# Change in volume per atom, distance to the site's neighbours and gap between filled and empty levels of antimony-doped crystals that contain arsenic

The entries in the table are the change in volume per atom, distance to the site's neighbours and gap between filled and empty levels of 11 antimony-doped crystals that contain arsenic, computed with PBE in VASP.

| crystal | crystal structure | defect | change in volume (%) | mean distance to neighbours (Å) | gap between filled and empty levels (eV) |
|---|---|---|---|---|---|
| AlAs | zinc blende | Sb-doped, cell of 54 atoms | 1.0 | 2.62 | 1.436 |
| Al3InAs3P | R3m | Sb-doped, cell of 48 atoms | 1.1 | 2.64 | 0.885 |
| Ga5AsP4 | I-4 | Sb-doped, cell of 40 atoms | 1.2 | 2.60 | 1.194 |
| In2AsP | P-4m2 | Sb-doped, cell of 32 atoms | 1.4 | 2.80 | 0.000 |
| Ga3In3As2P4 | P3m1 | Sb-doped, cell of 36 atoms | 1.4 | 2.77 | 0.000 |
| GaAs | zinc blende | Sb-doped, cell of 32 atoms | 1.5 | 2.63 | 0.079 |
| In4AsP3 | R3m | Sb-doped, cell of 32 atoms | 1.5 | 2.77 | 0.000 |
| AlGa2InAs4 | R3m | Sb-doped, cell of 32 atoms | 1.6 | 2.64 | 0.000 |
| Al5GaAs3P3 | Cm | Sb-doped, cell of 24 atoms | 2.1 | 2.60 | 1.120 |
| GaInAsP | Pm | Sb-doped, cell of 24 atoms | 2.1 | 2.73 | 0.000 |
| Al3Ga3As2P4 | Pmm2 | Sb-doped, cell of 24 atoms | 2.1 | 2.60 | 1.100 |

The distance to the site's neighbours and the gap between filled and empty levels run roughly against each other: a larger distance to the site's neighbours usually comes with a smaller gap between filled and empty levels. Sb-doped AlAs and Sb-doped Al5GaAs3P3 go against this trend. Sb-doped AlAs has the larger distance to the site's neighbours of the two (2.62 Å against 2.60 Å), yet its gap between filled and empty levels, 1.436 eV, is larger than that of Sb-doped Al5GaAs3P3, 1.120 eV. Among the entries, 6 crystals contain indium. Their gap between filled and empty levels averages 0.147 eV, while the others average 0.986 eV.